For 10 crystals of space group Pmn2_1, the density and lattice parameter a below were calculated with GFN1-xTB using tblite 0.8.0. The formula, not the calculation, gives the mean atomic mass.

| crystal | density (g/cm³) | a (Å) | mean atomic mass (u) |
|---|---|---|---|
| B2AsN | 4.830 | 3.0006 | 27.64 |
| Al3AsP2 | 2.809 | 3.9286 | 36.30 |
| AlInP2 | 3.574 | 4.0753 | 50.94 |
| Ga2AsP | 4.389 | 4.0343 | 61.34 |
| GaInP2 | 4.252 | 4.0746 | 61.62 |
| GaAlAs2 | 4.491 | 4.0038 | 61.64 |
| AlInAsP | 4.368 | 4.0385 | 61.92 |
| In3AsP2 | 4.927 | 4.2406 | 80.22 |
| In2AsP | 5.111 | 4.2534 | 83.88 |
| Ge3Sn | 5.367 | 4.1880 | 84.15 |

The lattice parameter a mostly follows the mean atomic mass, being larger in crystals whose mean atomic mass is higher. Against this, GaAlAs2 has a higher mean atomic mass than AlInP2 (61.64 u against 50.94 u) but a smaller lattice parameter a (4.0038 Å against 4.0753 Å). The 7 crystals that contain phosphorus have a mean lattice parameter a of 4.0922 Å, the others one of 3.7308 Å.